Calculated longitudinal speed of sound, density and bulk modulus for crystals that contain silicon

The longitudinal speed of sound, density and bulk modulus of 11 crystals that contain silicon follow. They were calculated with the unnamed code, using HSE06.

```
crystal,longitudinal speed of sound (km/s),density (g/cm³),bulk modulus (GPa)
ZnGa2SiAs4 (I-42m),5.3,4.96,73.69
Ba6SiGeO2 (P4/mmm),3.9,5.15,41.79
VMoSi4 (C2/m),8.8,5.58,211.31
NiSi (Pnma),6.2,6.10,167.04
ZrCo2Si2 (I4/mmm),7.6,6.72,206.17
Nb2NiSi2 (Immm),7.5,7.13,220.02
Nb2CoSi2 (Immm),7.7,7.22,229.95
LuSiO (R-3m),5.4,7.42,116.92
ZrTaCo4Si4 (Cmmm),7.1,8.12,223.77
PtSi2 (Pnnm),5.7,8.83,172.41
PdPtSi2 (Pmn2_1),5.4,10.05,182.84
```

The bulk modulus ranges from 41.79 GPa for Ba6SiGeO2 to 229.95 GPa for Nb2CoSi2. The bulk modulus and the longitudinal speed of sound tend to rise together. A higher bulk modulus usually comes with a higher longitudinal speed of sound. Compare ZrTaCo4Si4 and VMoSi4. The bulk modulus of ZrTaCo4Si4 is higher: 223.77 GPa against 211.31 GPa. But its longitudinal speed of sound is lower: 7.1 km/s against 8.8 km/s. PdPtSi2 is also an exception. Its bulk modulus is higher than that of NiSi, 182.84 GPa against 167.04 GPa. Yet its longitudinal speed of sound is lower: 5.4 km/s against 6.2 km/s. Crystals that contain cobalt: 3 entries, mean bulk modulus 219.96 GPa. All others: mean bulk modulus 148.25 GPa.